Point defects in crystals that contain niobium and their change in volume per atom and distance to the site's neighbours

The table lists the change in volume per atom and distance to the site's neighbours of 15 point defects in crystals that contain niobium. All values were calculated with SCAN in VASP 6.6.1.

| crystal | crystal structure | defect | change in volume (%) | mean distance to neighbours (Å) |
|---|---|---|---|---|
| NbCrO4 | I-4m2 | 25% N | 0.438 | 1.9607 |
| NbO | Pm-3m | 16.7% W | −1.322 | 2.0669 |
| Nb4O5 | P4_2/nmc | 10% N | −0.365 | 2.1328 |
| ZrTi3Nb2N6 | P4/mmm | 16.7% C | 0.725 | 2.1579 |
| Ta5NbC6 | P2/m | Hf-doped, cell of 24 atoms | 0.807 | 2.2583 |
| Ta3Nb5N8 | P3m1 | 12.5% O | 0.434 | 2.3001 |
| Hf4NbC5 | I4/mmm | 20% O | −0.803 | 2.3265 |
| NbS | WC type | 25% Ta | −0.591 | 2.5087 |
| NbPbS2 | P6_3/mmc | 25% Se | 2.725 | 2.5957 |
| Nb4NiSi | P4/mcc | Pt-doped, cell of 24 atoms | 1.585 | 2.6454 |
| Nb3Al2Mo3 | Pmm2 | 25% Ge | −0.537 | 2.8139 |
| NbAl | Cmmm | 16.7% Zn | −0.839 | 2.8562 |
| NbCr2 | cubic Laves | 25% Ta | −0.380 | 2.8756 |
| Ta3Nb2 | C2/m | Pb-doped, cell of 25 atoms | 1.201 | 2.9599 |
| Nb3Al | Pm-3n | 25% Mg | 1.287 | 2.9683 |

No consistent relation between the distance to the site's neighbours and the change in volume per atom appears in this set. The change in volume per atom is largest for NbPbS2 with 25% Se, 2.725 %, and smallest for NbO with 16.7% W, −1.322 %.